## Results for niobium vacancies: density of states near the Fermi level, maximum shift of a host atom, defect formation energy and outward shift of the neighbours

For 8 niobium vacancies, the density of states near the Fermi level, maximum shift of a host atom, defect formation energy and outward shift of the neighbours were calculated with VASP 6.6.1 at the LDA level. The results are given in the table.

```
crystal  crystal structure                                      defect  DOS within 0.4 eV of the Fermi level (states/eV per atom)  max. shift of a host atom (Å)  defect formation energy (eV)  mean outward shift of neighbours (Å)
NbReB4               P-6m2                Nb vacancy, cell of 47 atoms                                                        0.3                          0.054                           5.0                                −0.014
NbAlN2                R-3m                Nb vacancy, cell of 27 atoms                                                        0.2                          0.081                           3.1                                 0.034
TaNbC2               P-6m2                Nb vacancy, cell of 31 atoms                                                        0.3                          0.100                           5.1                                 0.036
NbSi2               I4/mmm                Nb vacancy, cell of 26 atoms                                                        0.4                          0.080                           3.1                                 0.037
TaNbC                 P2/m                Nb vacancy, cell of 23 atoms                                                        0.5                          0.085                           5.2                                 0.061
HfNbCN                 R3m                Nb vacancy, cell of 27 atoms                                                        0.3                          0.117                           3.9                                 0.072
NbSiC2                P3m1  Nb vacancy (site 1 of 2), cell of 31 atoms                                                        0.2                          0.110                           4.2                                 0.093
TaNbN2               P-6m2                Nb vacancy, cell of 35 atoms                                                        0.2                          0.155                           4.0                                 0.104
```

The outward shift of the neighbours and the maximum shift of a host atom are found to rise together in most cases. Not every pair fits. For the Nb vacancy in NbSi2 the outward shift of the neighbours is 0.037 Å and the maximum shift of a host atom is 0.080 Å. For the Nb vacancy in NbAlN2 they are 0.034 Å and 0.081 Å. The maximum shift of a host atom of the Nb vacancy in NbSi2 is smaller, although its outward shift of the neighbours is larger. Among the crystals listed, the outward shift of the neighbours is largest for the Nb vacancy in TaNbN2, at 0.104 Å, and smallest for the Nb vacancy in NbReB4, at −0.014 Å.

Only neutral defects are treated here, and the pure elements serve as the reservoir for exchanged atoms in the energies.